### The change in volume per atom and distance to the site's neighbours of platinum-doped crystals

Here we summarize PET-OMat-S calculations in UPET of the change in volume per atom and distance to the site's neighbours for 11 platinum-doped crystals.

```json
[
  {"crystal": "MgAg", "crystal structure": "P4/mmm", "defect": "Pt-doped, +1.5% biaxial strain in the (001) plane, cell of 32 atoms", "change in volume (%)": -0.748, "mean distance to neighbours (Å)": 3.043},
  {"crystal": "InPd5As", "crystal structure": "P4/mmm", "defect": "Pt-doped, cell of 28 atoms", "change in volume (%)": 0.056, "mean distance to neighbours (Å)": 2.874},
  {"crystal": "PdTe2", "crystal structure": "CdI2 type", "defect": "Pt-doped, cell of 27 atoms", "change in volume (%)": 0.265, "mean distance to neighbours (Å)": 2.712},
  {"crystal": "RuGe", "crystal structure": "CsCl type", "defect": "Pt-doped, cell of 32 atoms", "change in volume (%)": 0.957, "mean distance to neighbours (Å)": 2.699},
  {"crystal": "LaNi2", "crystal structure": "cubic Laves", "defect": "Pt-doped, cell of 24 atoms", "change in volume (%)": 1.618, "mean distance to neighbours (Å)": 2.664},
  {"crystal": "MnNiSb", "crystal structure": "half-Heusler", "defect": "Pt-doped, cell of 24 atoms", "change in volume (%)": 2.302, "mean distance to neighbours (Å)": 2.660},
  {"crystal": "Al4CuIr", "crystal structure": "R-3m", "defect": "Pt-doped, cell of 24 atoms", "change in volume (%)": 0.210, "mean distance to neighbours (Å)": 2.563},
  {"crystal": "LaNi5", "crystal structure": "P6/mmm", "defect": "Pt-doped, cell of 36 atoms", "change in volume (%)": 1.171, "mean distance to neighbours (Å)": 2.555},
  {"crystal": "Ni3Si", "crystal structure": "Cu3Au type", "defect": "Pt-doped, cell of 32 atoms", "change in volume (%)": 1.697, "mean distance to neighbours (Å)": 2.547},
  {"crystal": "NiSi2", "crystal structure": "fluorite", "defect": "Pt-doped, cell of 24 atoms", "change in volume (%)": 2.858, "mean distance to neighbours (Å)": 2.469},
  {"crystal": "Li2TaNbO6", "crystal structure": "R3", "defect": "Pt-doped, cell of 40 atoms", "change in volume (%)": 1.742, "mean distance to neighbours (Å)": 2.276}
]
```

The change in volume per atom spans from -0.748 % for Pt-doped MgAg to 2.858 % for Pt-doped NiSi2. As a rule, the change in volume per atom is smaller where the distance to the site's neighbours is larger, with some exceptions.

Compare Pt-doped RuGe and Pt-doped Al4CuIr. The distance to the site's neighbours is larger for Pt-doped RuGe (2.699 Å against 2.563 Å), but the change in volume per atom of Pt-doped RuGe is larger (0.957 % against 0.210 %), contrary to the trend. Comparing Pt-doped MnNiSb with Pt-doped LaNi5 gives a further exception. The distance to the site's neighbours is larger for Pt-doped MnNiSb (2.660 Å against 2.555 Å), but the change in volume per atom of Pt-doped MnNiSb is larger (2.302 % against 1.171 %). A similar distance to the site's neighbours does not mean a similar change in volume per atom. For Pt-doped Al4CuIr and Pt-doped Ni3Si the distance to the site's neighbours is 2.563 Å and 2.547 Å, but the change in volume per atom is 0.210 % and 1.697 %.